A table of degrees of spin polarisation near the Fermi level for crystals of space group I-4m2 that contain oxygen

We start with 9 crystals of space group I-4m2 that contain oxygen. Their degrees of spin polarisation near the Fermi level were calculated with r2SCAN in VASP 6.6.1, and the table shows the results. Keep in mind that a different method, PBEsol, was used to relax the crystal structures before these calculations were done. Do not mistake the mean atomic mass for a computed property, because it comes straight from the formula of each crystal.

```
crystal    mean atomic mass (u)  degree of spin polarisation (%)
HfVO4                        49                              100
ErNbO4                       54                              100
ErTaO4                       69                              100
TiVO4                        27                              100
ErVO4                        47                               96
TiNbO4                       34                               77
Cd2Co3O5                     48                               69
Li2CoCuO4                    25                               11
Li2FeCuO4                    25                               10
```

The mean degree of spin polarisation near the Fermi level is 99 % for the 3 crystals that contain erbium and 61 % for all other crystals in the table. If you sort the table by mean atomic mass, you will find that a higher mean atomic mass generally means a higher degree of spin polarisation near the Fermi level. Cd2Co3O5 and TiVO4 are an example that does not fit. Although the mean atomic mass of Cd2Co3O5 is higher (48 u, versus 27 u for TiVO4), its degree of spin polarisation near the Fermi level is lower (69 %, versus 100 %).